# Formation energy and lattice parameter a across crystals of space group Im-3

We calculate the formation energy and lattice parameter a of 8 crystals of space group Im-3 with PBE+U, using VASP 6.6.1, and collect the results in the table below.

| crystal | formation energy (eV/atom) | a (Å) |
|---|---|---|
| CaV3Rh4O12 | -1.814 | 7.60 |
| GdFe4As12 | -0.361 | 8.34 |
| TmAl4Ni3O12 | -2.555 | 7.16 |
| BaMn3Ni4O12 | -1.536 | 7.48 |
| GdFe4P12 | -0.614 | 7.79 |
| GdFe4Sb12 | -0.173 | 9.17 |
| BaMn4Zn3O12 | -1.862 | 7.50 |
| Mn4AgAu3O12 | -1.237 | 7.64 |

With -0.173 eV/atom, GdFe4Sb12 tops the table in formation energy, and TmAl4Ni3O12 comes last with -2.555 eV/atom. Crystals with a higher formation energy tend to have a larger lattice parameter a as well, although the trend is not strict. The tendency does not hold for BaMn3Ni4O12 and CaV3Rh4O12. With a formation energy of -1.536 eV/atom, BaMn3Ni4O12 exceeds CaV3Rh4O12 (-1.814 eV/atom) in this respect, but its lattice parameter a of 7.48 Å is smaller than that of CaV3Rh4O12, which is 7.60 Å. The mean formation energy is -1.801 eV/atom among the 5 crystals that contain oxygen and -0.383 eV/atom among the others.